## Calculated density, maximum zone-centre phonon frequency without LO shift, minimum optical phonon frequency and formation energy for crystals that contain ruthenium

We calculated the density, maximum zone-centre phonon frequency without LO shift, minimum optical phonon frequency and formation energy of 17 crystals that contain ruthenium with PBE, using the unnamed code, and the results are collected in the table.

| crystal | density (g/cm³) | max. phonon at Γ, no LO shift (cm⁻¹) | min. optical phonon at Γ (cm⁻¹) | formation energy (eV/atom) |
|---|---|---|---|---|
| Cu3Ru (Fm-3m) | 9.5 | 217.9 | 158.49 | 0.3156 |
| Co2NiRu3 (P4/mmm) | 10.6 | 221.0 | 136.54 | 0.3040 |
| Ru2W (P-3m1) | 14.3 | 208.4 | −87.76 | 0.2058 |
| Fe2NiRu (P4/mmm) | 9.1 | 240.3 | 141.92 | 0.1388 |
| InRuSn4 (I4/mcm) | 8.0 | 157.0 | 22.31 | −0.0194 |
| Co2RuSi (Heusler) | 8.5 | 260.5 | 200.78 | −0.0386 |
| Ru6WMo (P-6m2) | 12.9 | 235.2 | 105.30 | −0.0619 |
| NbRuN2 (P4/mmm) | 8.8 | 460.0 | −242.98 | −0.1383 |
| Sc2Fe3Ru3C2 (P-4m2) | 7.8 | 704.9 | 114.76 | −0.2269 |
| Co4RuSi10 (Immm) | 5.1 | 411.2 | 71.53 | −0.4173 |
| Al5Cu3Ru2 (P4/mmm) | 6.5 | 380.6 | 78.83 | −0.4218 |
| Al2CoRu (Heusler) | 7.0 | 343.0 | 213.66 | −0.6337 |
| GdPdRuSi2 (I-4m2) | 8.2 | 418.4 | 107.89 | −0.8988 |
| NbRuPb2O6 (P4/mmm) | 8.9 | 691.8 | −67.29 | −1.5351 |
| SrRuO3 (I4/mcm) | 6.3 | 624.5 | −111.05 | −1.7772 |
| Sr2HfRuO6 (I4/m) | 6.9 | 782.2 | −44.72 | −2.5520 |
| La2AlRuO6 (I4/m) | 7.0 | 723.2 | −105.27 | −2.6479 |

No crystal in the table exceeds Ru2W in density, which reaches 14.3 g/cm³ there, and none falls below Co4RuSi10, at 5.1 g/cm³. If we compare the density with the formation energy, we find that the two rise together for the most part. The tendency does not always hold. For NbRuPb2O6 the density is 8.9 g/cm³, for Sc2Fe3Ru3C2 it is 7.8 g/cm³. The formation energy of NbRuPb2O6 is −1.5351 eV/atom, which is lower than the −0.2269 eV/atom of Sc2Fe3Ru3C2. Likewise, when we compare La2AlRuO6 with Co4RuSi10, La2AlRuO6 has the higher density of the two, at 7.0 g/cm³ versus 5.1 g/cm³, whereas its formation energy, −2.6479 eV/atom, is lower than that of Co4RuSi10, which is −0.4173 eV/atom. If we separate out the 3 crystals that contain aluminium, their mean density is 6.8 g/cm³, against 8.9 g/cm³ for the rest. If we look down the frequency column and find a negative number, we should take it as an imaginary frequency. That is the sign that the structure would not remain stable in this arrangement.